Listed below are 10 aluminium-doped crystals that contain oxygen together with their maximum gap near the Fermi level, change in volume per atom and maximum atomic spin moment, as obtained from calculations with r2SCAN+rVV10 in the unnamed plane-wave code.

```
crystal    crystal structure                      defect  max. gap near the Fermi level (eV)  change in volume (%)  max. spin moment of an atom (μB)
Y2ZnNiO6                 R-3  Al-doped, cell of 40 atoms                                 0.9                 −0.93                             0.370
NiMoO4                  P2/c  Al-doped, cell of 24 atoms                                 1.2                 −1.68                             1.575
Cd2SnO4                 Pbam  Al-doped, cell of 28 atoms                                 1.2                 −2.76                             0.183
MnNiHO3               Cmc2_1  Al-doped, cell of 24 atoms                                 1.6                 −1.28                             3.366
Ta2NiO6             P4_2/mnm  Al-doped, cell of 36 atoms                                 1.8                 −1.21                             1.556
TiNiO3                   R-3  Al-doped, cell of 40 atoms                                 2.0                 −0.73                             1.583
In2SiGeO7                 Cm  Al-doped, cell of 44 atoms                                 2.4                  0.08                             0.375
Y2CN2O2             P6_3/mmc  Al-doped, cell of 42 atoms                                 2.9                  2.59                             0.148
LiNbO3                   R3c  Al-doped, cell of 40 atoms                                 3.5                 −0.25                             0.265
Li2GeO3               Cmc2_1  Al-doped, cell of 36 atoms                                 3.9                 −0.17                             0.367
```

Crystals with a larger change in volume per atom tend to have a larger maximum gap near the Fermi level as well, although the relation is not strict. A counterexample is provided by Al-doped Y2ZnNiO6 and Al-doped MnNiHO3. The former has the larger change in volume per atom, −0.93 % as opposed to −1.28 %, but the smaller maximum gap near the Fermi level, 0.9 eV as opposed to 1.6 eV. Among the entries, Al-doped Y2CN2O2 has the largest change in volume per atom, at 2.59 %, and Al-doped Cd2SnO4 has the smallest change in volume per atom, at −2.76 %.